## Crystals that contain barium and their formation energy and volume per atom

We look at the formation energy and volume per atom of 10 crystals that contain barium. The numbers are calculated, not measured. The method is PBEsol, and the program is VASP 6.6.1. The mean atomic mass follows from the formula, not from the calculations.

```
crystal         structure  formation energy (eV/atom)  volume per atom (Å³)  mean atomic mass (u)
Ba2TaRuO6          P4/mmm                     -2.5332                 13.22                 65.27
Ba2SrSn3O9           Cmmm                     -2.3089                 13.90                 57.49
Ba2Hg3As2O2        I4/mmm                     -0.9919                 21.52                117.59
BaTiO3                R3m                     -3.2215                 12.86                 46.64
Ba2SrHf3O9         P4/mmm                     -3.4848                 14.14                 69.45
Ba2Sr2Mg2P3Cl3         Cm                     -1.3482                 29.53                 58.15
Ba2NbSnSe6         P4/mmm                     -1.0267                 28.06                 96.01
Ba2SrSn3O9         P4/mmm                     -2.3300                 13.83                 57.49
Ba3SrSi4N8             Cm                     -1.2896                 14.81                 45.25
BaCaPd4Bi4         I4/mmm                     -0.4268                 25.62                143.90
```

Crystals with a larger volume per atom mostly have a higher formation energy as well. This is a tendency, not a strict rule. An exception appears with Ba2Sr2Mg2P3Cl3 and Ba2Hg3As2O2. Of the two, Ba2Sr2Mg2P3Cl3 has the larger volume per atom: 29.53 Å³ versus 21.52 Å³. Its formation energy, however, is lower: -1.3482 eV/atom versus -0.9919 eV/atom. The formation energy is highest for BaCaPd4Bi4 (-0.4268 eV/atom). It is lowest for Ba2SrHf3O9 (-3.4848 eV/atom). The mean formation energy is -2.4784 eV/atom for the 6 crystals that contain oxygen. It is -1.0228 eV/atom for the others.